Using PBE as implemented in CP2K 2026.2, the formation energy and density of states near the Fermi level of 11 crystals of space group Pm were calculated. The results are shown below. The mean atomic mass is taken from the formula of each crystal, not from the calculations.

```
crystal      mean atomic mass (u)  formation energy (eV/atom)  DOS within 0.2 eV of the Fermi level (states/eV per atom)
Pt3RuSi2Ge2                   111                     -0.5399                                                       0.23
HfTa3Si3Ge                    110                     -0.4221                                                       0.54
CoPt3Si3Ge                    100                     -0.5582                                                       0.30
TiNb3Ru5Mo                     93                     -0.2416                                                       0.68
Zr2Ta2Si3Ge                    88                     -0.3727                                                       0.44
NbCo3Ru3Mo                     84                     -0.0672                                                       0.92
ZrTiPt2Si4                     80                     -0.6263                                                       0.35
Ni3PdSiGe3                     66                     -0.3276                                                       0.31
Ti2Ni3PtSi2                    65                     -0.6385                                                       0.47
Si3Ge2PbC2                     58                      0.2592                                                       0.29
ZrTi3Si4                       43                     -0.8007                                                       0.31
```

Of all entries, Pt3RuSi2Ge2 has the lowest density of states near the Fermi level at 0.23 states/eV per atom, and NbCo3Ru3Mo the highest at 0.92 states/eV per atom. No clear connection between the formation energy and the density of states near the Fermi level can be seen among these crystals.